# Calculated distance to the site's neighbours and maximum gap near the Fermi level for indium-doped crystals that contain nitrogen

Using Quantum ESPRESSO 7.5 and PBEsol, we determined the distance to the site's neighbours and maximum gap near the Fermi level of 6 indium-doped crystals that contain nitrogen. The table summarizes these results.

```json
[
  {"crystal": "Sc3Al2GaN6", "crystal structure": "Cm", "defect": "In-doped, cell of 24 atoms", "mean distance to neighbours (Å)": 2.1337, "max. gap near the Fermi level (eV)": 2.732},
  {"crystal": "Ga3AlN4", "crystal structure": "Pm", "defect": "In-doped, cell of 32 atoms", "mean distance to neighbours (Å)": 2.1091, "max. gap near the Fermi level (eV)": 2.133},
  {"crystal": "Ge2SiN4", "crystal structure": "I-42d", "defect": "In-doped, cell of 28 atoms", "mean distance to neighbours (Å)": 2.0731, "max. gap near the Fermi level (eV)": 2.099},
  {"crystal": "YGa3N4", "crystal structure": "P3m1", "defect": "In-doped, cell of 32 atoms", "mean distance to neighbours (Å)": 2.1422, "max. gap near the Fermi level (eV)": 1.435},
  {"crystal": "Si3Ge3N8", "crystal structure": "Imm2", "defect": "In-doped, cell of 28 atoms", "mean distance to neighbours (Å)": 2.1408, "max. gap near the Fermi level (eV)": 1.244},
  {"crystal": "Sc2GaN3", "crystal structure": "P-3m1", "defect": "In-doped, cell of 24 atoms", "mean distance to neighbours (Å)": 2.2707, "max. gap near the Fermi level (eV)": 1.090}
]
```

A larger maximum gap near the Fermi level was, as a rule, accompanied by a smaller distance to the site's neighbours. The tendency did not hold for In-doped Sc3Al2GaN6 compared with In-doped Ge2SiN4: with a larger maximum gap near the Fermi level (2.732 eV against 2.099 eV), In-doped Sc3Al2GaN6 had a larger distance to the site's neighbours, 2.1337 Å against 2.0731 Å.